We calculated the net spin moments per atom of 13 crystals of four elements. The method was BLYP, and the program was SIESTA 5.4.2. The atomic positions and cell shapes were taken from a prior PBE relaxation. The mean atomic mass is given for reference. It is obtained from the formula, not from the calculations.

```
crystal	structure	net moment per atom (μB)	mean atomic mass (u)
SrVZnO4	I4mm	0.11	38.28
SrCaVO4	I4mm	0.12	34.66
SrMgVO4	I4mm	0.12	32.41
TiNbMo2O8	C2/m	0.17	38.39
TaNb2VO8	P2/m	0.20	45.47
Sr2RuSnO6	I4/m	0.20	49.10
TiNbV2O8	C2/m	0.25	30.89
Ba2TiMnO6	P4/mmm	0.30	47.35
Ba2ZrMnO6	P4/mmm	0.30	51.68
Ba2HfMnO6	P4/mmm	0.30	60.41
Co2PdRuGe2	P-6m2	0.32	78.44
VAlNi2O6	R3	0.40	29.13
VMn2AlO6	R3	1.00	28.38
```

The net spin moment per atom of VMn2AlO6 is the largest in this set, at 1.00 μB. At the other end, SrVZnO4 has a net spin moment per atom of 0.11 μB. Knowing the mean atomic mass of a crystal in this table does not help predict its net spin moment per atom.